For 7 crystals of the ReO3 type, the density and lattice parameter a were calculated with LDA using SIESTA, and the results are given below.

| crystal | density (g/cm³) | a (Å) |
|---|---|---|
| WS3 | 4.74 | 4.61 |
| ScF3 | 2.73 | 3.96 |
| WO3 | 7.10 | 3.78 |
| Cu3N | 6.49 | 3.74 |
| ReO3 | 7.54 | 3.72 |
| AlF3 | 3.07 | 3.57 |
| BH3 | 1.02 | 2.83 |

Sorting the crystals by density reveals no clear pattern in the lattice parameter a. The lattice parameter a is largest for WS3 (4.61 Å) and smallest for BH3 (2.83 Å).